The following values are calculated, not measured: band gap, density and volume per atom for 8 crystals of three elements, obtained with PBEsol+D4 in the unnamed plane-wave code.

| crystal | structure | band gap (eV) | density (g/cm³) | volume per atom (Å³) |
|---|---|---|---|---|
| Zn3In2Te6 | P3m1 | 0.00 | 6.1 | 29.7 |
| TlAuTe2 | I-4m2 | 0.00 | 9.9 | 27.6 |
| Au2PCl | R3m | 0.00 | 9.1 | 21.0 |
| Au2SbCl | R3m | 0.00 | 9.5 | 24.2 |
| Zn3In2S6 | P3m1 | 0.21 | 4.5 | 20.7 |
| Zn3In2O6 | P3m1 | 0.55 | 6.3 | 12.6 |
| InAlN2 | P-4m2 | 1.17 | 5.6 | 12.6 |
| LaAlO3 | cubic perovskite | 3.46 | 6.7 | 10.6 |

For the 3 crystals that contain gold, the band gap averages 0.00 eV. The remaining crystals average 1.08 eV. There is a general tendency for the band gap to be smaller in crystals whose volume per atom is larger, with some departures.

With PBEsol+D4, calculated band gaps tend to be smaller than the measured values.